**Calculated gap between filled and empty levels and maximum atomic spin moment for point defects in crystals that contain sulfur**

For 11 point defects in crystals that contain sulfur we have calculated the gap between filled and empty levels and maximum atomic spin moment with HSE06, and the runs were done in VASP 6.6.1. The results are tabulated below. These runs used structures relaxed previously with r2SCAN.

| crystal | crystal structure | defect | gap between filled and empty levels (eV) | max. spin moment of an atom (μB) |
|---|---|---|---|---|
| Sn3Se5S | – | P-doped, sheet, cell of 27 atoms | 0.28 | 0.20 |
| CdSbS2Br | C2/m | 25% Se | 1.20 | 0.54 |
| SnSeS | Imma | Cr-doped, cell of 24 atoms | 0.00 | 3.05 |
| ZnS | wurtzite | V-doped, cell of 48 atoms | 2.03 | 2.54 |
| CdHgS2 | R3m | P-doped, cell of 28 atoms | 0.16 | 0.12 |
| In2S3 | R-3c | As-doped, cell of 30 atoms | 0.60 | 0.33 |
| Be3Cd3SeS5 | P3m1 | Be vacancy (site 3 of 3), cell of 35 atoms | 0.00 | 0.44 |
| TaCr3Ag2S8 | R-3m | Cr-on-Ag antisite, cell of 28 atoms | 0.18 | 3.90 |
| PtSn3SeS7 | R3m | As-doped, cell of 48 atoms | 0.87 | 0.30 |
| KNiPS4 | P4_2/mnm | Ni vacancy (site 2 of 2), cell of 27 atoms | 0.50 | 0.89 |
| SrAlGaS4 | P4/nbm | Sn-doped, cell of 28 atoms | 0.92 | 0.21 |

As far as this table goes, knowing the maximum atomic spin moment of a crystal tells one little about its gap between filled and empty levels. Maximum atomic spin moment runs from 0.12 μB for P-doped CdHgS2 up to 3.90 μB for the Cr-on-Ag antisite in TaCr3Ag2S8.